# Computed net spin moment per atom, density and volume per atom of crystals of space group F-43m

Calculations with r2SCAN in VASP 6.6.1 gave net spin moment per atom, density and volume per atom for 6 crystals of space group F-43m. The table collects the results. Mean atomic masses come from the chemical formula alone.

| crystal | mean atomic mass (u) | net moment per atom (μB) | density (g/cm³) | volume per atom (Å³) |
|---|---|---|---|---|
| AlGaOs4O8 | 70.4 | 0.155 | 10.585 | 11.045 |
| SrEuZrHfO6 | 60.5 | 0.700 | 7.164 | 14.030 |
| NaLaTaFeO6 | 49.5 | 0.500 | 6.709 | 12.244 |
| CsRbKCrF6 | 42.3 | 0.300 | 3.985 | 17.646 |
| V4FeS8 | 39.7 | 0.772 | 3.695 | 17.843 |
| AlGaFe4O8 | 32.0 | 1.286 | 5.167 | 10.286 |

A higher density mostly goes with a higher mean atomic mass. This is a tendency, not a strict rule. The tendency fails for AlGaFe4O8 and CsRbKCrF6. The density is 5.167 g/cm³ for AlGaFe4O8 and 3.985 g/cm³ for CsRbKCrF6. The mean atomic mass is 32.0 u for AlGaFe4O8 and 42.3 u for CsRbKCrF6, so that of AlGaFe4O8 is lower. CsRbKCrF6 has heavier atoms than AlGaFe4O8. Its density is nevertheless lower. The extra room per atom accounts for this, with 17.646 Å³ for CsRbKCrF6 and 10.286 Å³ for AlGaFe4O8. Mass per atom divided by volume per atom gives the density. Of the crystals in the table, AlGaOs4O8 has the highest density, at 10.585 g/cm³. The lowest density belongs to V4FeS8, at 3.695 g/cm³.